## Crystals of space group P3m1: elastic constant C12, Poisson's ratio and volume per atom

In this section we turn to 10 crystals of space group P3m1, whose elastic constant C12, Poisson's ratio and volume per atom were calculated with PET-OMat-S+D3(BJ) using UPET and are set out in the table below.

| crystal | C12 (GPa) | Poisson's ratio | volume per atom (Å³) |
|---|---|---|---|
| HgPbSe2 | 30.4 | 0.38 | 31.88 |
| Zn3Cd3Te5S | 37.4 | 0.34 | 29.76 |
| Al8Te4Se3S | 20.9 | 0.25 | 26.95 |
| Ga4TeSe3 | 24.1 | 0.25 | 25.79 |
| Zn6Te2Se3S | 46.5 | 0.32 | 23.94 |
| GeSn4Se5S5 | 39.3 | 0.29 | 23.48 |
| ZrPCl | 25.7 | 0.24 | 22.73 |
| GeSnSeS3 | 46.1 | 0.28 | 21.97 |
| Ga5InP6 | 53.5 | 0.27 | 21.07 |
| GaAlN2 | 123.4 | 0.24 | 10.95 |

The highest elastic constant C12 in the table belongs to GaAlN2 and the lowest to Al8Te4Se3S, the two values being 123.4 GPa and 20.9 GPa. Comparing the elastic constant C12 with the volume per atom, one finds that a higher elastic constant C12 goes with a smaller volume per atom in most of the table. A departure from this tendency is seen for HgPbSe2 and Al8Te4Se3S. Of the two, HgPbSe2 has the higher elastic constant C12, 30.4 GPa compared with 20.9 GPa, whereas its volume per atom, 31.88 Å³, is larger than the 26.95 Å³ of Al8Te4Se3S. Among the 3 crystals that contain gallium, the elastic constant C12 is 67.0 GPa on average, while the remaining crystals give a mean of 35.2 GPa.